### Fermi velocity and degree of spin polarisation near the Fermi level of selected crystals of space group P4/mmm

The following table summarizes calculated Fermi velocity and degree of spin polarisation near the Fermi level for 11 crystals of space group P4/mmm. The calculations employed PBE as implemented in CP2K 2026.2. Structural relaxation preceded the present calculations and was carried out with PBEsol.

```
crystal  mean Fermi velocity (×10⁵ m/s)  degree of spin polarisation (%)
HfCrN2                            6.009                               26
MnGa2Ir                           5.677                               13
In2CoNi                           5.540                                1
FePd                              4.915                               55
Fe2CoPd                           3.768                               68
NbAlCo2                           3.172                               50
TiTaCo2                           2.968                               60
TaVFe2                            2.966                               24
AlCo2Mo                           2.571                                6
Fe2CoRu                           2.508                                3
FeNiAu2                           2.380                               74
```

The degree of spin polarisation near the Fermi level ranges from 1 % for In2CoNi to 74 % for FeNiAu2. The present results reveal no clear association between Fermi velocity and degree of spin polarisation near the Fermi level.